# Crystals that contain sodium compared by band gaps

Using the unnamed code at the r2SCAN level, we computed the band gaps of 8 crystals that contain sodium. The table collects these results. Before the calculations, all structures were relaxed with a different method, PBEsol. Unlike the other values, the mean atomic mass needs no calculation beyond the formula.

```
crystal	structure	band gap (eV)	mean atomic mass (u)
NaZnSb	P4/nmm	0.000	70
Na2Br3	R-3c	0.000	57
NaSbTe2	P3m1	0.512	100
NaAgCl2	P4/mmm	1.933	50
Na6WPbO8	P2	2.249	41
Na2Ag3Cl5	C2/m	2.346	55
Na6WGeO8	P2	3.488	33
Na2TiO3	C2/c	3.794	24
```

If we take only the 3 crystals that contain oxygen, we find a mean band gap of 3.177 eV, compared with 0.958 eV for all others. In most cases, the crystal with the higher mean atomic mass has the smaller band gap. NaSbTe2 and Na2Br3 go against this. The mean atomic mass is higher for NaSbTe2 (100 u) than for Na2Br3 (57 u), whereas the band gap of NaSbTe2, 0.512 eV, is larger than that of Na2Br3, 0.000 eV.